The table below collects the band gaps for 13 crystals that contain silver, computed with HSE06@PBE in GPAW. One thing to keep in mind is that the structures were relaxed beforehand with a different method, PBEsol. As for the mean atomic mass, that's read straight off the formula rather than computed.

| crystal | band gap (eV) | mean atomic mass (u) |
|---|---|---|
| InCd2AgS4 (Pmn2_1) | 1.8 | 71.97 |
| TlAgI2 (I4/mcm) | 1.8 | 141.51 |
| Al2Ag2SeS3 (C2) | 2.9 | 55.61 |
| Li2NbAgS4 (P-42m) | 3.2 | 42.86 |
| Li3Mg2AgC4O12 (P1) | 5.0 | 18.97 |
| ZrAg2WO6 (R-3) | 3.2 | 58.68 |
| TaNbAg2O6 (R-3) | 3.4 | 58.56 |
| YAgS2 (R-3m) | 3.1 | 65.22 |
| LiTa2AgO6 (R-3) | 3.8 | 57.27 |
| KTa2AgO6 (R32) | 4.0 | 60.49 |
| AgNO3 (R-3c) | 3.2 | 33.97 |
| Ag2HgI4 (I-4) | 2.2 | 131.99 |
| CsKInAgCl6 (P4/nmm) | 2.2 | 60.74 |

Similar mean atomic mass doesn't mean similar band gap, as KTa2AgO6 (60.49 u) and CsKInAgCl6 (60.74 u) show with a band gap of 4.0 eV and 2.2 eV respectively. There's a trend here: go to a higher mean atomic mass and the band gap tends to be smaller. Not every pair fits. With 60.49 u, KTa2AgO6 has a higher mean atomic mass than Al2Ag2SeS3 (55.61 u), and still its band gap of 4.0 eV is larger than that of Al2Ag2SeS3, 2.9 eV. Split the table into the 6 crystals that contain oxygen and the others, and the mean band gap is 3.8 eV for the first group and 2.5 eV for the second.